Below are 15 crystals that contain aluminium with their mean nearest-neighbour distance and transverse speed of sound. All values were calculated with PET-MAD-S 1.6+D3(BJ) using UPET.

| crystal | structure | mean nearest-neighbour distance (Å) | transverse speed of sound (km/s) |
|---|---|---|---|
| AlGaInSb3 | P3m1 | 2.6759 | 2.16 |
| AlGa3TlAs5 | R3m | 2.4662 | 2.47 |
| AlGaIn2As4 | Pmm2 | 2.5019 | 2.48 |
| AlGaIn2S6 | R3 | 2.4381 | 2.74 |
| Al3InSbAsP2 | Pmm2 | 2.4486 | 2.98 |
| Al6Sb2As3P | Pmm2 | 2.4899 | 3.13 |
| AlInS3 | R32 | 2.4453 | 3.16 |
| AlGaInP3 | P3m1 | 2.3818 | 3.27 |
| Al2B3As5 | Cm | 2.1479 | 4.02 |
| AlInO3 | R32 | 1.9648 | 4.08 |
| Al4AsP3 | Pm | 2.3715 | 4.11 |
| Sc4AlIn3N8 | Cm | 2.1962 | 4.76 |
| YScAl4N6 | Pm | 2.0349 | 5.28 |
| Sc2Al2GaN5 | R-3m | 2.1037 | 5.90 |
| Sc2Al2GaN5 | C2/m | 2.0501 | 5.94 |

Mean nearest-neighbour distance ranges from 1.9648 Å for AlInO3 to 2.6759 Å for AlGaInSb3. Transverse speed of sound and mean nearest-neighbour distance tend to move in opposite directions in this table. Sc2Al2GaN5 (R-3m) and AlInO3 do not fit. The transverse speed of sound is higher for Sc2Al2GaN5 (R-3m) (5.90 km/s against 4.08 km/s), while the mean nearest-neighbour distance of Sc2Al2GaN5 (R-3m) is larger (2.1037 Å against 1.9648 Å).